Exercise: comparing work function and density of states near the Fermi level across films with (10-10) faces

Let us work through a set of 14 films with (10-10) faces. Their work function and density of states near the Fermi level were calculated with VASP at the LDA level and are listed below. Before these calculations, the crystal structures had been relaxed with PBE.

```
crystal           crystal structure                             film  work function (eV)  DOS within 0.2 eV of the Fermi level (states/eV per atom)
NbN(10-10)                        –           8 Å, Nb at the surface               3.843                                                       0.49
Zr2HfN3(10-10)                    –           8 Å, Hf at the surface               3.875                                                       0.39
GaSn(10-10)               NiAs type                           15.3 Å               4.383                                                       0.40
GeSnH(10-10)                      –  8 Å, H-capped, H at the surface               4.513                                                       0.05
ZrN(10-10)                        –           8 Å, Zr at the surface               3.597                                                       0.39
Ni(10-10)                       hcp                           17.2 Å               5.322                                                       2.06
GaSe(10-10)               NiAs type                           16.3 Å               5.148                                                       0.30
NaHg2(10-10)                 P6/mmm                            9.0 Å               4.098                                                       0.35
Zr2TaN3(10-10)                    –           8 Å, Ta at the surface               4.059                                                       0.36
MnFeTe2(10-10)                P-3m1                           14.4 Å               4.885                                                       0.84
TaMoN2(10-10)                 P-3m1                           10.0 Å               4.547                                                       0.42
Fe4Ni3Ru2(10-10)                  –          10 Å, Ru at the surface               5.115                                                       1.56
Pd6SiGe2(10-10)               P-62m                            5.8 Å               4.948                                                       0.37
Ti3CN2(10-10)                 P-3m1                           10.5 Å               4.111                                                       0.42
```

The density of states near the Fermi level ranges from 0.05 states/eV per atom for GeSnH(10-10) up to 2.06 states/eV per atom for Ni(10-10). Comparing density of states near the Fermi level with work function, we find no clear relation between the two in this table.